### Calculated minimum direct gap and mean nearest-neighbour distance for crystals of four elements

I ran PW91 calculations in GPAW 26.7.0 for 12 crystals of four elements, and the table gives their minimum direct gap and mean nearest-neighbour distance.

```
crystal,minimum direct gap (eV),mean nearest-neighbour distance (Å)
AlGaInAs3 (Imm2),0.3,2.522
Sr2MoPbO6 (Fm-3m),0.6,2.193
ZnCd2SeS2 (P3m1),0.6,2.504
AlInAsP (Pmm2),0.9,2.473
TiPbSO2 (P4mm),1.5,2.154
Sr2InAgO4 (P4/mmm),1.7,2.208
BeCdSeS (R3m),1.8,2.250
SrTiAl2O6 (R32),1.9,1.919
ScAlGaN3 (P3m1),2.1,2.126
SrCaSn2O6 (P4/mmm),2.2,2.199
ScAlInN3 (P3m1),2.3,2.187
SrHfAl2O6 (P4/mmm),2.8,1.994
```

- Crystals with a larger mean nearest-neighbour distance mostly have a smaller minimum direct gap.
- An exception to this is BeCdSeS. Its mean nearest-neighbour distance (2.250 Å) is larger than that of Sr2MoPbO6 (2.193 Å), yet its minimum direct gap (1.8 eV) is larger than the 0.6 eV of Sr2MoPbO6.
- Of the crystals in the table, AlGaInAs3 has the largest mean nearest-neighbour distance, at 2.522 Å, and SrTiAl2O6 has the smallest mean nearest-neighbour distance, at 1.919 Å.